Below, 9 point defects in crystals that contain oxygen are listed together with their gap between filled and empty levels and maximum shift of a host atom, which were obtained from PBEsol calculations in the unnamed code.

```
crystal    crystal structure                                      defect  gap between filled and empty levels (eV)  max. shift of a host atom (Å)
Th2SiGeO8              I-4m2            O interstitial, cell of 49 atoms                                       4.2                          0.968
CuPbAsO4                 P-1   O vacancy (site 1 of 4), cell of 27 atoms                                       1.8                          0.234
HfTiPb2O6               P4mm  O vacancy (next to 1 Ti), cell of 39 atoms                                       0.4                          0.353
BaHfSO2                 P4mm           Hf interstitial, cell of 31 atoms                                       0.0                          0.524
SnO2                    Pbcn                Sn vacancy, cell of 47 atoms                                       0.0                          0.242
CdO                 P4_2/mnm            O interstitial, cell of 33 atoms                                       0.0                          0.840
Mg4SiGeO8                I-4                Mg vacancy, cell of 27 atoms                                       0.0                          0.386
Ti3GeO8                 C2/m                Ge vacancy, cell of 47 atoms                                       0.0                          0.236
Ca3SnO                 Pm-3m                Ca vacancy, cell of 34 atoms                                       0.0                          0.181
```

No clear relation between the gap between filled and empty levels and the maximum shift of a host atom is seen in this table.